**Elastic constant C11, minimum optical phonon frequency and density of crystals of three elements**

This table covers 11 crystals of three elements. For each crystal it gives elastic constant C11, minimum optical phonon frequency and density. The values come from PET-OMat-S calculations run in UPET.

```
crystal,structure,C11 (GPa),min. optical phonon at Γ (cm⁻¹),density (g/cm³)
GePb3S4,P4/mmm,90.05,-158.65,6.7
Ru6SiGe,P4/mmm,307.81,-73.04,10.6
MgPbS2,P3m1,51.89,39.12,4.2
TaSnS8,P422,86.30,45.53,4.1
CaMn3Te4,P-3m1,69.19,50.28,5.7
Co5Ni2Pt3,P4/mmm,301.51,52.37,13.3
InCu2Au,P4/mmm,148.11,59.70,11.5
GdHf2Ge2,I4/mmm,104.25,86.82,10.0
CdSnN2,P-4m2,206.00,97.80,6.7
HfTa2C3,P-3m1,520.14,102.14,13.7
Mn2ZnNi,P4/mmm,160.18,152.32,7.4
```

The elastic constant C11 ranges from 51.89 GPa for MgPbS2 to 520.14 GPa for HfTa2C3. As a rule, the elastic constant C11 is higher in crystals whose density is higher. The tendency does not hold for every pair. For GdHf2Ge2, the density is higher than for CdSnN2 (10.0 g/cm³ and 6.7 g/cm³), but the elastic constant C11 is lower (104.25 GPa and 206.00 GPa). Averaged over the 3 crystals that contain sulfur, the elastic constant C11 is 76.08 GPa. Averaged over the others, it is 227.15 GPa.

An imaginary phonon frequency is reported here with a negative sign. Such a frequency marks the structure as unstable in this form.